# Computed formation energy and density for crystals of two elements

We worked through 12 crystals of two elements in UPET, computing the formation energy and density of each with PET-OMat-S, and the results went into the table below.

```
crystal             formation energy (eV/atom)  density (g/cm³)
LuAu2 (I4/mmm)                         −0.9106            15.69
Cu2Pt (CdI2 type)                      −0.1100            13.39
Co3Ir (P4/mmm)                          0.0592            12.88
HfC (WC type)                          −0.2175            12.04
NiMo3 (Cu3Au type)                      0.1091             9.95
FeNi3 (Pmmn)                           −0.0685             8.76
Zn2Cu5 (C2/m)                          −0.0517             8.53
ZrZn (CsCl type)                       −0.2888             6.98
TiCd (P4/nmm)                          −0.0721             6.88
ZnS (NiAs type)                        −0.4767             4.80
Al2Cu (I4/mcm)                         −0.1407             4.37
MgB2 (P6/mmm)                          −0.1233             2.64
```

For density, the range ran from 2.64 g/cm³ for MgB2 up to 15.69 g/cm³ for LuAu2. The formation energies and densities in the table did not line up in any clear way.